### Data for crystals with the fluorite structure: density and mean nearest-neighbour distance

Values of density and mean nearest-neighbour distance are given for 13 crystals with the fluorite structure. They were obtained from TPSS calculations run in VASP. The column of mean atomic mass is obtained directly from the composition.

| crystal | density (g/cm³) | mean nearest-neighbour distance (Å) | mean atomic mass (u) |
|---|---|---|---|
| TiH2 | 3.88 | 1.9074 | 17 |
| HfO2 | 10.80 | 2.1905 | 70 |
| SnO2 | 7.57 | 2.2064 | 50 |
| ZrO2 | 6.15 | 2.2107 | 41 |
| CoSi2 | 5.08 | 2.3029 | 38 |
| NiSi2 | 4.86 | 2.3356 | 38 |
| NiCu2 | 7.79 | 2.3428 | 62 |
| LaH2 | 5.25 | 2.4379 | 47 |
| NiPt2 | 15.92 | 2.4776 | 150 |
| PtSi2 | 8.64 | 2.5029 | 84 |
| PtGe2 | 10.19 | 2.6210 | 113 |
| BaCl2 | 3.48 | 3.1838 | 69 |
| BaI2 | 4.50 | 3.6068 | 130 |

The mean nearest-neighbour distance is largest for BaI2 and smallest for TiH2, at 3.6068 Å and 1.9074 Å respectively. The table shows a broad positive relation between mean atomic mass and mean nearest-neighbour distance: a higher mean atomic mass usually accompanies a larger mean nearest-neighbour distance. An exception is HfO2: its mean atomic mass is higher than that of NiSi2 (70 u against 38 u), yet its mean nearest-neighbour distance is smaller (2.1905 Å against 2.3356 Å).